Below are 6 elemental crystals. Their Fermi velocity, shear modulus, density of states near the Fermi level and mean nearest-neighbour distance come from TPSS calculations carried out in VASP 6.6.1.

\begin{tabular}{lrrrr}
\hline
crystal & mean Fermi velocity (×10⁵ m/s) & shear modulus (GPa) & DOS within 0.2 eV of the Fermi level (states/eV per atom) & mean nearest-neighbour distance (Å) \\
\hline
Au (fcc) & 13.52 & 26.8 & 0.283 & 2.91 \\
Cu (fcc) & 11.08 & 60.9 & 0.295 & 2.53 \\
W (bcc) & 8.13 & 162.0 & 0.447 & 2.75 \\
Rh (fcc) & 6.11 & 166.8 & 1.293 & 2.69 \\
Ti (fcc) & 3.54 & 41.0 & 1.646 & 2.89 \\
Pd (fcc) & 2.87 & 51.1 & 2.139 & 2.76 \\
\hline
\end{tabular}

- Among these crystals, Cu has the smallest mean nearest-neighbour distance, 2.53 Å, while that of Au is largest, 2.91 Å.
- A larger mean nearest-neighbour distance tends to go with a lower shear modulus in this table.
- For W and Cu, the mean nearest-neighbour distance is 2.75 Å and 2.53 Å, and the shear modulus is 162.0 GPa and 60.9 GPa. Here the crystal with the larger mean nearest-neighbour distance has the higher shear modulus, against the tendency.
- With mean nearest-neighbour distances of 2.75 Å and 2.76 Å, W and Pd are almost equal in this respect. Their shear moduli, 162.0 GPa and 51.1 GPa, are not.